**Crystals of space group Pmm2, calculated volume per atom, Fermi velocity, formation energy and density of states near the Fermi level**

The table below lists volume per atom, Fermi velocity, formation energy and density of states near the Fermi level for 13 crystals of space group Pmm2, calculated with PBEsol in VASP 6.6.1.

```
crystal  volume per atom (Å³)  mean Fermi velocity (×10⁵ m/s)  formation energy (eV/atom)  DOS within 0.2 eV of the Fermi level (states/eV per atom)
Ag3Bi                    20.0                            10.0                      0.0993                                                      0.280
In3Sb                    26.1                             8.7                      0.0305                                                      0.437
Cu3Au                    13.0                             8.5                      0.0044                                                      0.308
AlBAsN                   12.1                             8.3                     −0.2980                                                      0.201
SiSn2C                   20.1                             7.1                      0.4501                                                      0.333
ZrGeSnC                  20.6                             4.6                      0.3159                                                      0.465
NbRuN2                   10.5                             3.5                     −0.4276                                                      0.496
NbSiSnC                  16.6                             3.4                      0.4735                                                      0.617
LuZrTaV                  19.5                             3.1                      0.3752                                                      1.020
Fe3Co                     9.8                             2.7                      0.0270                                                      1.385
Ti2AuPd                  15.6                             2.6                     −0.4920                                                      1.136
CoAg3                    15.2                             2.6                      0.3270                                                      0.987
Co2AgIr                  13.2                             2.5                      0.3634                                                      1.082
```

The highest density of states near the Fermi level in the table belongs to Fe3Co at 1.385 states/eV per atom, the lowest to AlBAsN at 0.201 states/eV per atom. Crystals with a higher density of states near the Fermi level mostly have a lower Fermi velocity. An exception: In3Sb has a density of states near the Fermi level of 0.437 states/eV per atom against 0.201 states/eV per atom for AlBAsN, so the higher value, but a Fermi velocity of 8.7 ×10⁵ m/s against 8.3 ×10⁵ m/s, which is higher. The 3 crystals that contain cobalt have a mean density of states near the Fermi level of 1.151 states/eV per atom. The others average 0.529 states/eV per atom.